**Point defects in crystals that contain oxygen: maximum gap near the Fermi level and change in volume per atom**

Listed below are 9 point defects in crystals that contain oxygen together with their maximum gap near the Fermi level and change in volume per atom, as calculated in the unnamed code at the PBEsol level.

\begin{tabular}{lrrrr}
\hline
crystal & crystal structure & defect & max. gap near the Fermi level (eV) & change in volume (\%) \\
\hline
Ta2O5 & Pmmn & 5\% Ge & 1.119 & 2.8 \\
CaSO4 & Cmcm & Y-doped, cell of 48 atoms & 5.966 & 0.4 \\
BaSrHf2O6 & Imm2 & 4.17\% F & 3.931 & 0.5 \\
MgCr2O4 & I4\_1/amd & F-doped, cell of 28 atoms & 0.815 & 1.5 \\
AlGa2InO6 & Cm & Si-doped, cell of 30 atoms & 2.159 & 0.3 \\
Ge2N2O & Cmc2\_1 & 12.5\% P & 2.424 & 3.2 \\
SrTiO3 & I4/mcm & 12.5\% Bi & 2.166 & 0.6 \\
AlInO3 & P6\_3/mmc & Ti-doped, cell of 40 atoms & 2.235 & 1.8 \\
MgO2 & Pa-3 & Na-doped, cell of 48 atoms & 3.791 & 1.6 \\
\hline
\end{tabular}

Across the table, the maximum gap near the Fermi level does not follow the change in volume per atom in any clear way. For the change in volume per atom, the extremes are Ge2N2O with 12.5% P (3.2 %) and Si-doped AlGa2InO6 (0.3 %), the former being the largest and the latter the smallest.